The table lists the change in volume per atom, distance to the site's neighbours and density of states near the Fermi level of 12 point defects in crystals that contain tungsten, calculated with r2SCAN in the unnamed code.

```
crystal    crystal structure                      defect  change in volume (%)  mean distance to neighbours (Å)  DOS within 0.4 eV of the Fermi level (states/eV per atom)
ThWB4                   Cmmm  La-doped, cell of 24 atoms                 0.404                            2.927                                                      0.273
Al2WMo5                P-4m2  Ti-doped, cell of 32 atoms                 0.048                            2.878                                                      0.404
VW2N3                   Amm2                      10% Sn                 2.123                            2.309                                                      0.461
W3Mo2                   Fmmm                    8.33% Nb                 0.500                            2.753                                                      0.498
W                      Pm-3n                    12.5% Ti                -0.144                            2.934                                                      0.629
WMo5                    P2/m                      25% Ta                 0.348                            2.754                                                      0.516
TaWMo                   I4mm                      20% Nb                 0.728                            2.971                                                      0.475
WMoN2               P6_3/mmc   S-doped, cell of 32 atoms                 2.827                            2.317                                                      0.417
WGe                    P2_13                     12.5% P                -0.979                            2.825                                                      0.544
WN                   WC type   V-doped, cell of 36 atoms                -0.827                            2.162                                                      0.503
Nb2WSi3C6               P3m1  As-doped, cell of 48 atoms                 2.837                            2.230                                                      0.275
Ta15W                  Pm-3m  Nb-doped, cell of 32 atoms                -0.002                            2.882                                                      1.203
```

Of the crystals listed, As-doped Nb2WSi3C6 has the largest change in volume per atom, at 2.837 %, and WGe with 12.5% P the smallest change in volume per atom, at -0.979 %. A higher density of states near the Fermi level mostly goes with a smaller change in volume per atom. An exception is VW2N3 with 10% Sn: its density of states near the Fermi level is higher than that of La-doped ThWB4 (0.461 states/eV per atom against 0.273 states/eV per atom), yet its change in volume per atom is larger (2.123 % against 0.404 %). Although the density of states near the Fermi level of La-doped ThWB4 (0.273 states/eV per atom) is close to that of As-doped Nb2WSi3C6 (0.275 states/eV per atom), their change in volume per atom differs clearly: 0.404 % against 2.837 %.